We calculated the effective hole mass, band gap, effective electron mass and electronic permittivity for 9 crystals that contain tantalum using r2SCAN in the unnamed code, and the results are gathered in the table.

```
crystal	hole mass (mₑ)	band gap (eV)	electron mass (mₑ)	electronic relative permittivity
TaIrGe (half-Heusler)	0.642	1.17	0.3	16.47
Ta2ZnCd3N6 (C2/m)	0.566	1.43	0.7	9.94
NaTaO2 (P6_3/mmc)	0.667	1.83	1.2	6.99
TaCu3Se4 (P-43m)	0.649	1.78	1.1	6.58
TaCu3SeS3 (R3m)	0.752	1.99	1.2	6.03
TaAgO3 (R-3c)	1.958	2.32	0.5	5.94
Rb2KTaNb2O9 (P3m1)	1.698	2.85	0.8	4.80
LuTaO4 (Cmc2_1)	1.861	4.04	1.6	4.41
Y2TaNbO8 (C2)	1.818	4.16	3.1	4.39
```

Looking down the table, you will see that a larger effective electron mass mostly comes with a larger band gap, although not in every case. TaAgO3 runs against this trend. Its band gap is larger than that of TaCu3Se4 (2.32 eV against 1.78 eV), yet its effective electron mass is smaller (0.5 mₑ against 1.1 mₑ). Of all entries, Y2TaNbO8 has the largest effective electron mass (3.1 mₑ) and TaIrGe has the smallest effective electron mass (0.3 mₑ).